Results for crystals that contain gold: effective electron mass, effective hole mass and volume per atom

Calculations with PBEsol, carried out in the unnamed plane-wave code, gave the effective electron mass, effective hole mass and volume per atom of 11 crystals that contain gold shown in the table.

```
crystal                electron mass (mₑ)  hole mass (mₑ)  volume per atom (Å³)
Zn2AlAuTe4 (I-42m)                   0.06            0.17                 28.67
Rb2Au2IBr5 (P1)                      0.14            0.22                 33.50
Au2BrCl (I4_1md)                     0.17            0.37                 26.19
Al2CuAuS4 (I-4)                      0.18            0.70                 19.18
Al2AgAuS4 (I-4)                      0.18            0.61                 20.54
AlAuS2 (P3m1)                        0.31            0.51                 17.71
AgAuO (Cmme)                         0.41            0.27                 17.10
Y2Au2S3O (Pm)                        0.47            0.82                 20.85
LuAuO2 (P6_3/mmc)                    0.61            0.64                 15.38
ScAuGe (half-Heusler)                0.63            0.24                 19.82
BaAuO2 (C2/m)                        0.90            1.13                 17.59
```

- The effective electron mass was largest for BaAuO2 (0.90 mₑ) and smallest for Zn2AlAuTe4 (0.06 mₑ).
- On the whole, the effective electron mass and the volume per atom moved in opposite directions: crystals whose effective electron mass was larger mostly had a smaller volume per atom.
- For Y2Au2S3O and Al2CuAuS4, the relation was reversed: Y2Au2S3O had the larger effective electron mass (0.47 mₑ, compared with 0.18 mₑ), yet its volume per atom (20.85 Å³) was larger than that of Al2CuAuS4 (19.18 Å³).
- Averaged over the 4 crystals that contain oxygen, the effective electron mass was 0.60 mₑ, whereas the average over the rest was 0.24 mₑ.